Mean nearest-neighbour distance, ionisation energy and minimum direct gap of single layers

The table below lists the mean nearest-neighbour distance, ionisation energy and minimum direct gap of 7 single layers, all calculated with PBEsol in Quantum ESPRESSO 7.5.

| crystal | mean nearest-neighbour distance (Å) | ionisation energy (eV) | minimum direct gap (eV) |
|---|---|---|---|
| GeSiO3 | 1.82 | 5.9 | 4.647 |
| ZnGeCl6 | 2.32 | 7.7 | 2.642 |
| ScAlCl6 | 2.35 | 8.0 | 3.845 |
| ZnCl2 | 2.45 | 7.7 | 4.634 |
| CuBr | 2.45 | 5.2 | 1.648 |
| Al2PBr | 2.46 | 4.8 | 1.577 |
| SnSe2 | 2.71 | 6.0 | 1.092 |

Crystals with a larger minimum direct gap mostly have a smaller mean nearest-neighbour distance. ZnCl2 and ZnGeCl6 go against this. Although ZnCl2 has the larger minimum direct gap of the two, 4.634 eV against 2.642 eV, its mean nearest-neighbour distance is larger, 2.45 Å against 2.32 Å. Of the crystals in the table, SnSe2 has the largest mean nearest-neighbour distance, at 2.71 Å, and GeSiO3 has the smallest mean nearest-neighbour distance, at 1.82 Å. With minimum direct gaps of 4.647 eV and 4.634 eV, GeSiO3 and ZnCl2 are nearly alike in this respect, yet the mean nearest-neighbour distance of GeSiO3 is 1.82 Å and that of ZnCl2 is 2.45 Å.